We report the transverse speed of sound and longitudinal speed of sound of 8 crystals that contain copper, calculated at the PET-MAD-S 1.6 level with UPET 0.3.1.

| crystal | transverse speed of sound (km/s) | longitudinal speed of sound (km/s) |
|---|---|---|
| Ti2AlCu (I4/mmm) | 3.3 | 6.08 |
| Al2CuAgS4 (I-4) | 2.6 | 5.38 |
| Cu4AgSn (F-43m) | 2.1 | 4.23 |
| Ba4Cu4SbAsP2 (Imm2) | 2.4 | 4.11 |
| MgCuSe2 (P3m1) | 1.8 | 4.08 |
| Al2CuAgTe4 (Ama2) | 1.8 | 3.65 |
| InCuAgSn (Pm) | 1.2 | 3.12 |
| TaCu3As2I2 (Cmm2) | 1.7 | 2.89 |

The highest transverse speed of sound in the table belongs to Ti2AlCu (3.3 km/s), the lowest to InCuAgSn (1.2 km/s). In general, transverse speed of sound and longitudinal speed of sound rise together in this set. Compared with Cu4AgSn, Ba4Cu4SbAsP2 has a higher transverse speed of sound (2.4 km/s versus 2.1 km/s) and yet a lower longitudinal speed of sound (4.11 km/s versus 4.23 km/s). The 3 crystals that contain aluminium have a mean transverse speed of sound of 2.6 km/s, the others 1.8 km/s. Calculations of this kind do not show whether all of these crystals can be made, and some exist only on paper.